This table brings together 11 crystals of four elements and reports their band gap and maximum zone-centre phonon frequency without LO shift, which we compute with PBE in the unnamed code. We derive the mean atomic mass from the formula rather than from the calculations.

```
crystal     structure  band gap (eV)  max. phonon at Γ, no LO shift (cm⁻¹)  mean atomic mass (u)
Ca3BAsO3     P6_3/mmc          2.223                                  1255                    32
Y2ScAlN4        P-42m          0.899                                   588                    38
La2Si3N4O3    P-42_1m          2.923                                   986                    39
Sr3ZrSn2O9      P-3m1          2.848                                   801                    49
Ba2SrZr3O9     P4/mmm          3.208                                   740                    52
Ba3Nb2ZnO9      P-3m1          2.922                                   754                    54
YCd4SbO4       P4/mmm          0.000                                   451                    72
Cs2ZrI2F4      P4/mmm          0.000                                   536                    76
TaNb3AsP3          Cm          0.000                                   388                    78
AlGaAg2Se4        I-4          0.647                                   329                    79
NbCrW2P2         P4mm          0.000                                   360                    96
```

AlGaAg2Se4 has the lowest maximum zone-centre phonon frequency without LO shift of the set and Ca3BAsO3 the highest, with 329 cm⁻¹ and 1255 cm⁻¹. A higher mean atomic mass usually goes with a lower maximum zone-centre phonon frequency without LO shift, although the trend is not strict. Compare Sr3ZrSn2O9 with Y2ScAlN4: the mean atomic mass of Sr3ZrSn2O9, 49 u, exceeds that of Y2ScAlN4, 38 u, yet the maximum zone-centre phonon frequency without LO shift of Sr3ZrSn2O9, 801 cm⁻¹, is higher than the 588 cm⁻¹ of Y2ScAlN4. Averaged over the 6 crystals that contain oxygen, the maximum zone-centre phonon frequency without LO shift comes to 831 cm⁻¹, compared with 440 cm⁻¹ for the rest.